# Crystals of space group R3: elastic constant C33, shear modulus and maximum zone-centre phonon frequency without LO shift

Here we compare 15 crystals of space group R3. For each one the table gives the elastic constant C33, shear modulus and maximum zone-centre phonon frequency without LO shift. The values come from PET-OMat-S+D3(BJ) calculations in UPET 0.3.1.

<table>
<tr><th>crystal</th><th>C33 (GPa)</th><th>shear modulus (GPa)</th><th>max. phonon at Γ, no LO shift (cm⁻¹)</th></tr>
<tr><td>Sn3Se5S</td><td>34.2</td><td>19</td><td>279</td></tr>
<tr><td>TiPbI6</td><td>20.0</td><td>7</td><td>184</td></tr>
<tr><td>Li2TiWO6</td><td>258.3</td><td>80</td><td>883</td></tr>
<tr><td>Li7VO6</td><td>178.7</td><td>60</td><td>720</td></tr>
<tr><td>Li2TaSbO6</td><td>292.6</td><td>109</td><td>848</td></tr>
<tr><td>Sn3SeS5</td><td>13.2</td><td>16</td><td>326</td></tr>
<tr><td>TiPbBr6</td><td>20.3</td><td>6</td><td>232</td></tr>
<tr><td>BaHfFe2O6</td><td>193.2</td><td>61</td><td>659</td></tr>
<tr><td>Si3C3N8</td><td>233.3</td><td>125</td><td>1656</td></tr>
<tr><td>Sn3Se4S2</td><td>27.1</td><td>18</td><td>294</td></tr>
<tr><td>Zr3Ge3N8</td><td>219.7</td><td>55</td><td>798</td></tr>
<tr><td>ScGaCl6</td><td>22.1</td><td>9</td><td>331</td></tr>
<tr><td>In8As7P</td><td>86.5</td><td>25</td><td>300</td></tr>
<tr><td>AlGa4InSb6</td><td>101.1</td><td>25</td><td>310</td></tr>
<tr><td>AlGa7As6P2</td><td>128.7</td><td>46</td><td>403</td></tr>
</table>

The elastic constant C33 ranges from 13.2 GPa for Sn3SeS5 to 292.6 GPa for Li2TaSbO6. The table shows a trend. The elastic constant C33 is usually higher in crystals whose shear modulus is higher. An exception is Sn3SeS5 against TiPbBr6: Sn3SeS5 has the higher shear modulus of the two (16 GPa against 6 GPa), yet its elastic constant C33 of 13.2 GPa is lower than that of TiPbBr6 (20.3 GPa). The 3 crystals that contain lithium have a mean elastic constant C33 of 243.2 GPa. The others have a mean of 91.6 GPa.

Keep in mind that calculations of this kind cannot tell us whether every crystal here can be made. Some are only known on paper.